**Ionisation energy, electron affinity and minimum direct gap of films with (001) faces from calculation**

Using vdW-DF-cx in VASP, we calculated the ionisation energy, electron affinity and minimum direct gap of 8 films with (001) faces, which the table below summarizes. The calculations start from structures previously relaxed with PBE.

| crystal | crystal structure | film | ionisation energy (eV) | electron affinity (eV) | minimum direct gap (eV) |
|---|---|---|---|---|---|
| PtSiS(001) | P2_13 | 5.8 Å | 5.67 | 4.777 | 1.14 |
| SiO2(001) | P4_12_12 | 7.1 Å | 8.20 | 4.698 | 3.51 |
| YNbO4(001) | P2/c | 10.6 Å | 7.29 | 3.865 | 3.50 |
| Si3Ge(001) | C2/m | 13.4 Å, H-capped | 4.79 | 3.836 | 1.12 |
| AlPO4(001) | P2_1 | 13.5 Å | 7.90 | 3.418 | 4.49 |
| CsGaS2(001) | C2/c | 8.3 Å | 5.28 | 2.785 | 2.50 |
| HfO2(001) | rutile | 19.4 Å | 5.77 | 2.350 | 3.42 |
| Cs2CdF4(001) | I4/mmm | 22.3 Å | 5.60 | 1.728 | 4.41 |

Crystals with a higher ionisation energy tend to have a larger minimum direct gap as well. The trend does not hold for YNbO4(001) and Cs2CdF4(001). Although the ionisation energy of YNbO4(001) is higher (7.29 eV compared with 5.60 eV), its minimum direct gap is smaller, at 3.50 eV against 4.41 eV. For the 3 crystals that contain silicon, the mean minimum direct gap is 1.92 eV. The remaining crystals average 3.66 eV.